**Point defects in crystals that contain titanium: defect formation energy, outward shift of the neighbours and maximum shift of a host atom**

The table below gives the calculated defect formation energy, outward shift of the neighbours and maximum shift of a host atom of 11 point defects in crystals that contain titanium, obtained with PET-MAD-S 1.6 in UPET.

| crystal | crystal structure | defect | defect formation energy (eV) | mean outward shift of neighbours (Å) | max. shift of a host atom (Å) |
|---|---|---|---|---|---|
| Ti2TaNbAl12 | Pmmm | Ta-on-Ti antisite, cell of 32 atoms | 0.2 | 0.006 | 0.011 |
| TiAl4W | Amm2 | W-on-Ti antisite, cell of 36 atoms | 1.5 | -0.013 | 0.029 |
| Ti3TaSi4 | Pmmm | Ti-on-Ta antisite, cell of 32 atoms | -0.7 | -0.018 | 0.036 |
| HfTi3N4 | Cmmm | Hf-on-Ti antisite (site 1 of 2), cell of 32 atoms | 0.2 | 0.033 | 0.043 |
| Ti4Al2WC3 | R3m | Al-on-W antisite, cell of 40 atoms | 0.7 | -0.012 | 0.056 |
| HfTiN2 | P4/mmm | Ti-on-Hf antisite, cell of 32 atoms | -0.2 | -0.025 | 0.067 |
| TiNbAl6 | C2/m | Al vacancy (next to 8 Al, 3 Nb and 1 Ti), cell of 23 atoms | 2.4 | -0.023 | 0.079 |
| HfTi4N5 | R-3m | Hf vacancy, cell of 39 atoms | 2.1 | 0.044 | 0.095 |
| ZrTiSi2 | P2_1/m | Si vacancy (next to 2 Si, 3 Ti and 4 Zr), cell of 31 atoms | 2.4 | -0.016 | 0.112 |
| Hf2Ti5IrSi8 | Pm | Ti vacancy (site 4 of 5), cell of 31 atoms | 2.5 | -0.073 | 0.147 |
| Ba2TiNbO6 | P4/mmm | Ba vacancy, cell of 29 atoms | 3.8 | 0.042 | 0.224 |

The largest maximum shift of a host atom belongs to the Ba vacancy in Ba2TiNbO6 (0.224 Å), the smallest maximum shift of a host atom to the Ta-on-Ti antisite in Ti2TaNbAl12 (0.011 Å). In most cases a crystal with a larger maximum shift of a host atom also has a higher defect formation energy. Compare the Ti-on-Hf antisite in HfTiN2 and the W-on-Ti antisite in TiAl4W: 0.067 Å against 0.029 Å for the maximum shift of a host atom, but -0.2 eV against 1.5 eV for the defect formation energy, so the defect formation energy of the Ti-on-Hf antisite in HfTiN2 is lower despite its larger maximum shift of a host atom. Of the crystals listed, 4 contain aluminium. Their mean maximum shift of a host atom is 0.044 Å, compared with 0.103 Å for the rest. All defects are neutral, with energies given for atoms exchanged with the pure elements.